**Table of Poisson's ratio, density and shear modulus for crystals that contain titanium**

Each of the 8 crystals that contain titanium in this table comes with its Poisson's ratio, density and shear modulus, as calculated with MACE-MPA-0+D3(BJ) in MACE.

| crystal | Poisson's ratio | density (g/cm³) | shear modulus (GPa) |
|---|---|---|---|
| Mg4HfTiS8 (P222_1) | 0.389 | 3.4 | 17 |
| La2TiPbO6 (R-3) | 0.347 | 7.0 | 37 |
| LaTi2AgO6 (P4/mmm) | 0.315 | 6.2 | 85 |
| Mg2ZrHfTi2O10 (Cm) | 0.310 | 4.8 | 63 |
| BaSrTiSnO6 (I-4) | 0.256 | 6.2 | 93 |
| TiSn4S10 (P-3m1) | 0.254 | 4.3 | 26 |
| Ba4Hf2TiSnO12 (I4/mmm) | 0.243 | 7.4 | 99 |
| TiVP4O14 (P1) | 0.239 | 2.8 | 35 |

Here density and shear modulus go hand in hand. Where the density is higher, the shear modulus is usually higher too. Not every crystal fits. La2TiPbO6 has a density of 7.0 g/cm³ and LaTi2AgO6 one of 6.2 g/cm³, so the density of La2TiPbO6 is higher. Yet the shear modulus of La2TiPbO6 is lower: 37 GPa against 85 GPa. Of all the crystals here, Ba4Hf2TiSnO12 has the highest density (7.4 g/cm³) and TiVP4O14 the lowest (2.8 g/cm³).

Keep in mind that some of these crystals exist only on paper, and calculations like these cannot show whether all of them can be made.